# Calculated longitudinal speed of sound, Poisson's ratio, density and transverse speed of sound for crystals of space group C2/m

This entry gives longitudinal speed of sound, Poisson's ratio, density and transverse speed of sound for 6 crystals of space group C2/m. The values come from PBEsol calculations in Quantum ESPRESSO.

| crystal | longitudinal speed of sound (km/s) | Poisson's ratio | density (g/cm³) | transverse speed of sound (km/s) |
|---|---|---|---|---|
| In2IBr | 2.51 | 0.294 | 5.6 | 1.352 |
| K3La2YTe6 | 3.24 | 0.255 | 4.7 | 1.855 |
| Na3YIn2S6 | 4.85 | 0.254 | 3.8 | 2.783 |
| Ca2CdC3N6 | 5.87 | 0.385 | 3.1 | 2.540 |
| Ca2MgC3N6 | 6.87 | 0.373 | 2.4 | 3.088 |
| Sc3AlN4 | 9.98 | 0.209 | 4.3 | 6.053 |

In2IBr has the highest density in the table, 5.6 g/cm³. Ca2MgC3N6 has the lowest density, 2.4 g/cm³. Longitudinal speed of sound and density tend to move in opposite directions. Where the longitudinal speed of sound is higher, the density is mostly lower. An example that breaks the trend is Sc3AlN4, whose longitudinal speed of sound of 9.98 km/s is higher than the 5.87 km/s of Ca2CdC3N6, but whose density of 4.3 g/cm³ is higher than the 3.1 g/cm³ of Ca2CdC3N6. Crystals that contain nitrogen number 3. On average their density is 3.3 g/cm³. For the remaining crystals it is 4.7 g/cm³.